LAK calculations performed in VASP provide the net spin moments per atom of the 6 crystals of space group P4/mmm collected here. The crystal structures used here had previously been relaxed with PBE. Unlike the other columns, the mean atomic mass is determined by the formula alone and was not calculated.

```
crystal	net moment per atom (μB)	mean atomic mass (u)
SrCaMn2O6	0.62	33.4
CrMoC2	0.52	43.0
TaFeSn2O6	0.50	57.0
AlFeBi2O6	0.48	59.7
LaVSO2	0.39	50.8
MnPd	0.00	80.7
```

Net spin moment per atom and mean atomic mass are negatively correlated in this set: crystals whose net spin moment per atom is larger mostly have a lower mean atomic mass. This does not apply to every pair. TaFeSn2O6 has a larger net spin moment per atom than LaVSO2 (0.50 μB and 0.39 μB) and nevertheless a higher mean atomic mass (57.0 u and 50.8 u). With 0.62 μB, SrCaMn2O6 has the largest net spin moment per atom of all entries, whereas the net spin moment per atom of MnPd, 0.00 μB, is the smallest.